Calculations with LDA (VWN) in FLEUR MaX-R8.1 give the density of states near the Fermi level and Fermi velocity of 9 crystals of four elements, collected in the table below. The structures themselves come from an earlier relaxation with PBEsol. No calculation was needed for the mean atomic mass, which the formula determines.

```
crystal,structure,DOS within 0.2 eV of the Fermi level (states/eV per atom),mean Fermi velocity (×10⁵ m/s),mean atomic mass (u)
LiMgPtSn,F-43m,0.3,9.675,86.3
ZrTaCN,R3m,0.3,7.601,74.5
ZnCdTeSe,R3m,0.3,5.351,96.1
HfVCN,P4/mmm,0.6,4.466,63.9
ZrHfSiC,P4/mmm,0.2,4.217,77.5
TaCoRhRu,Pmmm,0.9,3.854,111.0
TiCuAgW,P4mm,1.0,2.655,100.8
TiNiCuW,P4mm,0.8,2.579,88.5
TiCoNiRu,F-43m,1.0,1.539,66.6
```

By and large, the higher the Fermi velocity, the lower the density of states near the Fermi level. LiMgPtSn and ZrHfSiC go against this tendency. LiMgPtSn has the higher Fermi velocity (9.675 ×10⁵ m/s against 4.217 ×10⁵ m/s), yet its density of states near the Fermi level is higher than that of ZrHfSiC: 0.3 states/eV per atom compared with 0.2 states/eV per atom.